# Crystals of space group Pm-3m: formation energy, density and mean nearest-neighbour distance

This table gives calculated formation energy, density and mean nearest-neighbour distance for 9 crystals of space group Pm-3m. The method is PET-MAD-S 1.6, and the calculations were done in UPET. No calculation lies behind the mean atomic mass. It follows directly from the formula.

| crystal | formation energy (eV/atom) | mean atomic mass (u) | density (g/cm³) | mean nearest-neighbour distance (Å) |
|---|---|---|---|---|
| LaB6 | -0.6082 | 29 | 4.66 | 1.8832 |
| Lu4Se3S | -1.8926 | 121 | 9.36 | 2.7799 |
| Sc3InN | -1.2893 | 53 | 4.96 | 2.4111 |
| Ti3AlSi | 0.0779 | 40 | 3.41 | 2.4844 |
| Na3AgF4 | -2.4845 | 32 | 3.95 | 2.3683 |
| Mg3AsH3 | -0.0764 | 22 | 2.09 | 2.4653 |
| Ti3AlC | -0.7026 | 37 | 4.19 | 2.2563 |
| Pb4SeS3 | -0.6933 | 125 | 7.59 | 3.0172 |
| Ti3AlGe | 0.2091 | 49 | 3.99 | 2.5232 |

The mean nearest-neighbour distance is largest for Pb4SeS3, at 3.0172 Å, and smallest for LaB6, at 1.8832 Å. There is a broad trend in the table. A larger mean nearest-neighbour distance tends to go with a higher mean atomic mass, though not in every case. Not every crystal fits. Mg3AsH3 has the larger mean nearest-neighbour distance (2.4653 Å, against 2.2563 Å for Ti3AlC) but the lower mean atomic mass (22 u, against 37 u). The mean nearest-neighbour distance grows steadily along Ti3AlC 2.2563 Å, Ti3AlSi 2.4844 Å, Ti3AlGe 2.5232 Å, where one element moves down its group.